**Band gaps across crystals that contain oxygen**

Calculations with PBEsol+U in Quantum ESPRESSO 7.5 supplied the band gaps shown for the 9 crystals that contain oxygen in this table. The crystal structures used here had been relaxed beforehand with PBE. The mean atomic mass in the table is not a calculated result but follows directly from the chemical formula.

```
crystal      structure  mean atomic mass (u)  band gap (eV)
GePbO4            Cmmm                  57.3           0.00
BaSrZr2O6         Amm2                  50.3           3.18
Ba3SrMn4O12      P-3m1                  45.6           0.53
HfTiGe2O8        I-4m2                  41.6           2.92
ZrHfTi2O8          I-4                  41.1           3.30
Mg2HfTiO6        Fm-3m                  37.1           1.13
Mg2Zn3O5           R3m                  32.5           1.65
TiSi2GeN4O2         P1                  26.5           2.85
CaV2O6            C2/m                  26.4           2.91
```

Whatever the band gap, the mean atomic mass varies without any evident dependence on it in this set. Of the crystals in the table, ZrHfTi2O8 has the largest band gap, at 3.30 eV, and GePbO4 has the smallest, at 0.00 eV. The crystals HfTiGe2O8 and CaV2O6 have nearly the same band gap, 2.92 eV and 2.91 eV, but their mean atomic mass differs clearly, at 41.6 u and 26.4 u.